## Work function, mean nearest-neighbour distance and surface energy of films with (111) faces

The table below lists the work function, mean nearest-neighbour distance and surface energy of 16 films with (111) faces, all calculated with PBEsol in GPAW 26.7.0.

| crystal | crystal structure | film | work function (eV) | mean nearest-neighbour distance (Å) | surface energy (J/m²) |
|---|---|---|---|---|---|
| NiAu3(111) | Cu3Au type | 11.5 Å | 5.30 | 2.752 | 1.14 |
| Rh(111) | fcc | 4.4 Å | 5.28 | 2.619 | 2.36 |
| Ni(111) | fcc | 10.0 Å | 5.23 | 2.435 | 2.29 |
| Rb2SbCl6(111) | Fm-3m | 17.5 Å | 5.23 | 2.727 | 0.06 |
| CoSi2(111) | fluorite | 15.4 Å | 5.14 | 2.294 | 1.70 |
| Fe3Pt(111) | Cu3Au type | 8.5 Å | 5.04 | 2.582 | 2.25 |
| Nb3Sn(111) | Cu3Au type | 4.8 Å | 4.63 | 2.748 | 1.81 |
| NiSi2(111) | fluorite | 18.7 Å | 4.58 | 2.323 | 1.23 |
| Al2Au(111) | antifluorite | 6.9 Å | 4.46 | 2.578 | 1.19 |
| W(111) | bcc | 10.9 Å | 4.23 | 2.600 | 3.87 |
| Mo(111) | bcc | 3.6 Å | 4.18 | 2.477 | 3.36 |
| Al2Pt(111) | antifluorite | 6.8 Å | 4.15 | 2.498 | 1.32 |
| TiZn3(111) | Cu3Au type | 8.9 Å | 4.14 | 2.615 | 1.62 |
| YIn3(111) | Cu3Au type | 10.5 Å | 4.06 | 3.162 | 0.84 |
| Ta(111) | bcc | 10.4 Å | 3.95 | 2.725 | 2.98 |
| Sn(111) | fcc | 8.2 Å | 3.72 | 3.156 | 0.41 |

Knowing the mean nearest-neighbour distance of a crystal in this table tells us little about its work function. The 3 crystals that contain nickel have a mean work function of 5.04 eV, compared with 4.48 eV for the rest.